**The density, band gap and mean nearest-neighbour distance of crystals of four elements from calculations**

In this section we compare 7 crystals of four elements. With SCAN in VASP 6.6.1, we calculate their density, band gap and mean nearest-neighbour distance, which the table lists. The mean atomic mass does not come from the calculations. It follows directly from the chemical formula.

| crystal | density (g/cm³) | mean atomic mass (u) | band gap (eV) | mean nearest-neighbour distance (Å) |
|---|---|---|---|---|
| ZnAlSbS (R3m) | 4.18 | 61.5 | 0.18 | 2.41 |
| MgHgTeSe (Pmm2) | 5.86 | 107.9 | 0.67 | 2.66 |
| Hf2WMoO10 (Pm) | 7.44 | 56.9 | 1.25 | 1.87 |
| CoNiSiGe (Pmm2) | 7.71 | 54.6 | 0.00 | 2.35 |
| TiNbRuN3 (P3m1) | 7.74 | 47.3 | 0.00 | 2.11 |
| VW2MoSi8 (Cmmm) | 7.79 | 61.6 | 0.00 | 2.57 |
| BaGe2PbO6 (P4/mmm) | 8.34 | 58.6 | 0.00 | 2.09 |

At 2.66 Å, the mean nearest-neighbour distance of MgHgTeSe is the largest mean nearest-neighbour distance in the table. The smallest mean nearest-neighbour distance belongs to Hf2WMoO10, with 1.87 Å. Crystals with a higher mean atomic mass tend to have a larger mean nearest-neighbour distance as well. Compared with TiNbRuN3, Hf2WMoO10 goes against the trend. It has a higher mean atomic mass, 56.9 u instead of 47.3 u, and still its mean nearest-neighbour distance of 1.87 Å is smaller than the 2.11 Å of TiNbRuN3.